Effective electron mass and minimum direct gap for crystals of three elements

The following 6 crystals of three elements are listed with their effective electron mass and minimum direct gap, as calculated in GPAW 26.7.0 with rSCAN. The calculations use structures relaxed earlier with r2SCAN. The column of mean atomic mass follows directly from each formula.

```
crystal	mean atomic mass (u)	electron mass (mₑ)	minimum direct gap (eV)
Ag3SI (R3)	96.51	0.191	1.4
Tl2CdCl4 (I4/mmm)	94.71	0.396	3.5
KSnSb (P6_3mc)	93.19	0.097	0.5
Ag3SBr (R3)	87.11	0.219	1.3
PbZrO3 (P4mm)	69.28	0.335	3.0
Al2GeSe (I-42d)	51.39	0.336	1.7
```

Minimum direct gap ranges from 0.5 eV for KSnSb to 3.5 eV for Tl2CdCl4. In most cases, the larger the effective electron mass, the larger the minimum direct gap. Ag3SBr and Ag3SI depart from this. The effective electron mass of Ag3SBr is larger (0.219 mₑ against 0.191 mₑ), but its minimum direct gap is smaller (1.3 eV against 1.4 eV).